## Table of distance to the site's neighbours and maximum gap near the Fermi level for point defects in crystals that contain oxygen

Below you'll find 13 point defects in crystals that contain oxygen with their distance to the site's neighbours and maximum gap near the Fermi level. These are calculated values. The method was PBEsol, run in SIESTA.

<table>
<tr><th>crystal</th><th>crystal structure</th><th>defect</th><th>mean distance to neighbours (Å)</th><th>max. gap near the Fermi level (eV)</th></tr>
<tr><td>KBrO3</td><td>R3m</td><td>14.3% Ba</td><td>2.871</td><td>2.73</td></tr>
<tr><td>Ba2H3NO6</td><td>P-62m</td><td>Sr-doped, cell of 24 atoms</td><td>2.778</td><td>2.33</td></tr>
<tr><td>ScInCu2O4</td><td>P2/m</td><td>Cd-doped, cell of 32 atoms</td><td>2.291</td><td>1.57</td></tr>
<tr><td>YBi2ClO4</td><td>P4/mmm</td><td>12.5% Cd</td><td>2.238</td><td>1.49</td></tr>
<tr><td>Sc2ZnSnO6</td><td>R3</td><td>8.33% N</td><td>2.187</td><td>1.77</td></tr>
<tr><td>BaSrHf2O6</td><td>Cmmm</td><td>8.33% N</td><td>2.130</td><td>2.50</td></tr>
<tr><td>NaNO3</td><td>R-3c</td><td>Mg-doped, cell of 40 atoms</td><td>2.128</td><td>2.80</td></tr>
<tr><td>BiSbO4</td><td>Cmmm</td><td>N-doped, cell of 24 atoms</td><td>2.025</td><td>0.32</td></tr>
<tr><td>Ag4SO</td><td>P-43m</td><td>N-doped, cell of 24 atoms</td><td>2.000</td><td>0.78</td></tr>
<tr><td>HfSi3O8</td><td>P2/m</td><td>6.25% N</td><td>1.963</td><td>1.12</td></tr>
<tr><td>TaNbO5</td><td>P2/m</td><td>10% N</td><td>1.920</td><td>1.11</td></tr>
<tr><td>Ta2O5</td><td>Cmmm</td><td>20% H</td><td>1.869</td><td>2.10</td></tr>
<tr><td>SiO2</td><td>P6_322</td><td>H-doped, cell of 36 atoms</td><td>1.811</td><td>2.88</td></tr>
</table>

KBrO3 with 14.3% Ba comes out with the largest distance to the site's neighbours, 2.871 Å. At the other end is H-doped SiO2, with 1.811 Å. Maximum gap near the Fermi level and distance to the site's neighbours don't seem to be related here in any clear way.